**Density, mean nearest-neighbour distance, maximum zone-centre phonon frequency without LO shift and minimum optical phonon frequency in a set of crystals that contain cobalt**

Below are the density, mean nearest-neighbour distance, maximum zone-centre phonon frequency without LO shift and minimum optical phonon frequency of 6 crystals that contain cobalt. They were calculated with PBEsol. The program was GPAW 26.7.0.

| crystal | structure | density (g/cm³) | mean nearest-neighbour distance (Å) | max. phonon at Γ, no LO shift (cm⁻¹) | min. optical phonon at Γ (cm⁻¹) |
|---|---|---|---|---|---|
| V2Co | antifluorite | 6.4 | 2.378 | 249.6 | 224 |
| ZrCoP | half-Heusler | 6.7 | 2.442 | 304.2 | 269 |
| NbAlCoRu | P4mm | 8.5 | 2.587 | 380.9 | 163 |
| HfBe2Co | Heusler | 9.3 | 2.458 | 539.3 | 164 |
| Co3W | Cu3Au type | 13.3 | 2.515 | 268.9 | 161 |
| CoPt | Pmma | 16.2 | 2.586 | 241.6 | 73 |

In most cases, the crystal with the higher minimum optical phonon frequency has the lower density. ZrCoP and V2Co form an exception. ZrCoP has the higher minimum optical phonon frequency of the two, with 269 cm⁻¹ against 224 cm⁻¹. Its density, however, is higher, with 6.7 g/cm³ against 6.4 g/cm³.